The following table lists 8 arsenic-doped crystals together with their maximum atomic spin moment and gap between filled and empty levels, values that were obtained from PBEsol calculations carried out in Quantum ESPRESSO 7.5.

| crystal | crystal structure | defect | max. spin moment of an atom (μB) | gap between filled and empty levels (eV) |
|---|---|---|---|---|
| Al2O3 | C2/m | As-doped, cell of 60 atoms | 0.24 | 0.4 |
| SiGeS4 | I-4 | As-doped, cell of 30 atoms | 0.30 | 0.5 |
| AlAgS2 | I-42d | As-doped, cell of 32 atoms | 0.20 | 0.2 |
| Al4Te2SeS | – | As-doped, sheet, cell of 32 atoms | 0.19 | 0.1 |
| MgCdSeS | R3m | As-doped, cell of 28 atoms | 0.29 | 0.1 |
| Cr2CdSe4 | spinel | As-doped, cell of 28 atoms | 2.78 | 0.0 |
| ZnO | zinc blende | As-doped, cell of 32 atoms | 0.20 | 0.0 |
| Ca2SnO4 | Pbam | As-doped, cell of 28 atoms | 0.36 | 0.1 |

For the crystals considered here, knowing the gap between filled and empty levels says little about the maximum atomic spin moment, as no consistent relation between them can be seen.